The table below lists the net spin moments per atom of 8 crystals that contain iron, which I calculated with PBEsol in CP2K. I should add that the structures themselves were relaxed earlier with PBE, not with the method used for these values. The mean atomic mass is taken from the formula, so it is not a calculated result like the rest of the table.

```
crystal            net moment per atom (μB)  mean atomic mass (u)
CrFeBP (Pmn2_1)                       0.000                  37.4
Sc2FeBiO6 (R3)                        0.500                  45.1
FeCoSiGe (P2_1)                       0.272                  53.9
FeF2 (rutile)                         0.000                  31.3
Fe3CoNi2P3 (Amm2)                     0.551                  48.5
Fe3SbO7 (R3m)                         1.340                  36.5
Fe2Ni (P-3m1)                         2.019                  56.8
Fe2Ni (Cmmm)                          1.972                  56.8
```

If I compare two crystals from the table, the one with the higher mean atomic mass more often than not has the larger net spin moment per atom. Compare FeCoSiGe and Fe3SbO7. The mean atomic mass is 53.9 u for FeCoSiGe and 36.5 u for Fe3SbO7, the net spin moment per atom 0.272 μB and 1.340 μB. Here the crystal with the higher mean atomic mass has the smaller net spin moment per atom, contrary to the trend. Among the 3 crystals that contain nickel, the net spin moment per atom averages 1.514 μB. Among the others it averages 0.422 μB.